# Table of elastic constant C13 and longitudinal speed of sound: crystals of four elements

This table covers 10 crystals of four elements. Their elastic constant C13 and longitudinal speed of sound come from PBE calculations run in VASP 6.6.1.

| crystal | structure | C13 (GPa) | longitudinal speed of sound (km/s) |
|---|---|---|---|
| CsCdIBr2 | P4/mmm | 13 | 2.79 |
| Ga2InSbAs2 | P3m1 | 25 | 4.11 |
| ZnCd3Se3S | R3m | 33 | 3.79 |
| Cd3Hg2Se2S3 | R3m | 33 | 3.43 |
| BaZnPF | P4/nmm | 36 | 4.31 |
| ZnHgTeS | P-4m2 | 39 | 3.21 |
| LiSn2SbO6 | R3 | 40 | 4.85 |
| Sr3LiTaO6 | R-3c | 44 | 5.22 |
| Al2GaInP4 | P-4m2 | 55 | 6.24 |
| NaLaZr2O6 | P4/mmm | 99 | 7.06 |

In most pairs, the crystal with the higher longitudinal speed of sound also has the higher elastic constant C13. Compare Ga2InSbAs2 with ZnHgTeS: the longitudinal speed of sound is 4.11 km/s against 3.21 km/s, while the elastic constant C13 is 25 GPa against 39 GPa, so Ga2InSbAs2 has the lower elastic constant C13 despite the higher longitudinal speed of sound. Split by whether they contain oxygen, the crystals differ in mean longitudinal speed of sound: 5.71 km/s for those 3, 3.98 km/s for the others. The highest longitudinal speed of sound in the table belongs to NaLaZr2O6, at 7.06 km/s, and the lowest to CsCdIBr2, at 2.79 km/s.